### Work function and density of states near the Fermi level of films with (111) faces

We used SIESTA with vdW-DF-cx to calculate the work function and density of states near the Fermi level of 8 films with (111) faces. The table shows the values. We took the structures from earlier relaxations with PBEsol.

| crystal | crystal structure | film | work function (eV) | DOS within 0.2 eV of the Fermi level (states/eV per atom) |
|---|---|---|---|---|
| CuRu3(111) | Cu3Au type | 8.6 Å | 4.983 | 1.721 |
| NbCo3(111) | Cu3Au type | 12.4 Å | 4.624 | 1.397 |
| FePt3(111) | Cu3Au type | 4.5 Å | 5.544 | 1.197 |
| Ti2Pt3Ir3(111) | – | 9 Å, Ir at the surface | 5.118 | 0.859 |
| TiAl2(111) | fluorite | 17.8 Å | 4.237 | 0.842 |
| Ti2Ni3Pt3(111) | – | 9 Å, Ni at the surface | 4.422 | 0.684 |
| Ti2Pd3Pt3(111) | – | 9 Å, Pd at the surface | 4.982 | 0.648 |
| TiPt3(111) | – | 9 Å, Pt at the surface | 5.306 | 0.511 |

We find no clear link between the work function and the density of states near the Fermi level here. CuRu3(111) and Ti2Pd3Pt3(111) are close in work function (4.983 eV, 4.982 eV) but not in density of states near the Fermi level (1.721 states/eV per atom, 0.648 states/eV per atom). The mean density of states near the Fermi level is 0.709 states/eV per atom over the 5 crystals that contain titanium and 1.438 states/eV per atom over the remaining ones. The highest density of states near the Fermi level in the table is that of CuRu3(111), 1.721 states/eV per atom. The lowest is that of TiPt3(111), 0.511 states/eV per atom.